The table below lists the defect formation energy and maximum shift of a host atom of 14 point defects in crystals that contain nitrogen, all calculated with MACE-MPA-0+D3(BJ) in MACE.

```
crystal     crystal structure                                                                                            defect  defect formation energy (eV)  max. shift of a host atom (Å)
Zr4BrN4Cl3                  –                                          Br-on-Cl antisite (site 2 of 2), sheet, cell of 36 atoms                         0.334                           0.04
YSc2N3                   Pmmm                                                                Sc-on-Y antisite, cell of 24 atoms                        -0.721                           0.07
Ga2In3N5                  R3m                                                        In vacancy (site 1 of 3), cell of 29 atoms                         5.829                           0.09
Zn4Si3GeN8                 P1                                                        Zn vacancy (site 1 of 4), cell of 31 atoms                         3.780                           0.10
YN                   P6_3/mmc                                                                       N vacancy, cell of 47 atoms                         3.490                           0.12
ZnAl6SiN8                  Pm                                                         N vacancy (site 6 of 6), cell of 31 atoms                         5.699                           0.16
Ge3Sn3N8                 R-3m                                                        Ge vacancy (6-fold site), cell of 27 atoms                         5.496                           0.17
ScAl2In3N6               P3m1                                                        In vacancy (site 2 of 3), cell of 35 atoms                         5.728                           0.22
Si2N2O                 Cmc2_1                                                                       O vacancy, cell of 29 atoms                         6.141                           0.28
ScAl2GaN4                  Pm  N vacancy (next to 1 Al, 1 Ga and 2 Sc), +3% biaxial strain in the (010) plane, cell of 31 atoms                         3.849                           0.31
ZnGeN2                    R3m                            Ge vacancy, −0.8% biaxial strain in the (0001) plane, cell of 27 atoms                         5.261                           0.42
AlGa2N3                  P3m1                                                                  N interstitial, cell of 37 atoms                         3.423                           0.68
Al2PN                     R3m                                                        Al vacancy (4-fold site), cell of 51 atoms                         1.815                           0.85
SiGeN2O                    Cc                                                                  N interstitial, cell of 31 atoms                         3.822                           1.42
```

The defect formation energy is highest for the O vacancy in Si2N2O, at 6.141 eV, and lowest for the Sc-on-Y antisite in YSc2N3, at -0.721 eV. Sorting by maximum shift of a host atom tells little about the defect formation energy here, as the two do not appear to be related. These are neutral defects, and the energies assume that atoms are exchanged with the pure elements.